The table lists the change in volume per atom and distance to the site's neighbours of 10 point defects in crystals that contain silicon. I calculated all values with PBEsol in VASP.

```
crystal   crystal structure                                                              defect  change in volume (%)  mean distance to neighbours (Å)
NbSiC2                   Pm                                                              20% Ta                  -0.1                             2.13
Si3Sn5                   Cm                                                               20% C                 -16.8                             2.30
Si3Ge                   R3m                                          Ga-doped, cell of 28 atoms                   0.1                             2.38
Si7Ge5                   Cm                                                            14.3% Ga                   1.1                             2.43
Si9Ge                 I-4m2                                                            11.1% Ga                   1.5                             2.43
LaCuSi             P6_3/mmc                                          Ge-doped, cell of 24 atoms                   0.3                             2.47
SnSiO4                 Cmmm                                          Cl-doped, cell of 24 atoms                  10.0                             2.52
NiSi                  P2_13                                                              25% Au                  13.8                             2.55
Si3Ge2Sn               P3m1  Bi-doped, +1% biaxial strain in the (0001) plane, cell of 24 atoms                   1.2                             2.68
Si4Sn                  C2/m                                                              25% Bi                   0.6                             2.69
```

The largest change in volume per atom in the table belongs to NiSi with 25% Au (13.8 %), the smallest to Si3Sn5 with 20% C (-16.8 %). The distance to the site's neighbours and the change in volume per atom tend to move together in this set: crystals with a larger distance to the site's neighbours usually have a larger change in volume per atom. Si4Sn with 25% Bi does not follow this: its distance to the site's neighbours is larger than that of Si9Ge with 11.1% Ga (2.69 Å against 2.43 Å), yet its change in volume per atom is smaller (0.6 % against 1.5 %).